Crystals that contain palladium, maximum zone-centre phonon frequency without LO shift and transverse speed of sound

Table of maximum zone-centre phonon frequency without LO shift and transverse speed of sound for 10 crystals that contain palladium. The calculations were done in LAMMPS with EAM. Mean atomic mass comes straight from the formula, not from the calculations.

```
crystal             max. phonon at Γ, no LO shift (cm⁻¹)  mean atomic mass (u)  transverse speed of sound (km/s)
Au3Pd (Cu3Au type)                                 145.9                 174.3                               1.4
PdPt3 (Cu3Au type)                                 182.5                 172.9                               1.8
Fe2Ni2PdPt3 (Cmmm)                                 250.8                 115.1                               1.9
Pd5Pt3 (R-3m)                                      229.4                 139.7                               2.0
FeNiPdPt (R3m)                                     270.4                 104.0                               2.1
Fe3Pd (P-6m2)                                      252.2                  68.5                               2.1
Fe3Pd4Pt (I4/mmm)                                  237.9                  98.5                               2.3
Co3Pd (Pmmm)                                       284.4                  70.8                               2.4
FeCo2Pd (P4/mmm)                                   268.1                  70.0                               2.4
Fe6CoPd (Amm2)                                     313.3                  62.6                               2.9
```

Maximum zone-centre phonon frequency without LO shift and transverse speed of sound tend to go up together here: where the maximum zone-centre phonon frequency without LO shift is higher, the transverse speed of sound is mostly higher as well. Compare FeNiPdPt with Fe3Pd4Pt: maximum zone-centre phonon frequency without LO shift is 270.4 cm⁻¹ and 237.9 cm⁻¹, transverse speed of sound is 2.1 km/s and 2.3 km/s. So FeNiPdPt has the higher maximum zone-centre phonon frequency without LO shift but the lower transverse speed of sound. Fe6CoPd comes out with the highest maximum zone-centre phonon frequency without LO shift, 313.3 cm⁻¹. The lowest maximum zone-centre phonon frequency without LO shift belongs to Au3Pd, at 145.9 cm⁻¹. Among the crystals, 3 contain cobalt. Their mean maximum zone-centre phonon frequency without LO shift is 288.6 cm⁻¹, against 224.2 cm⁻¹ for the remaining ones.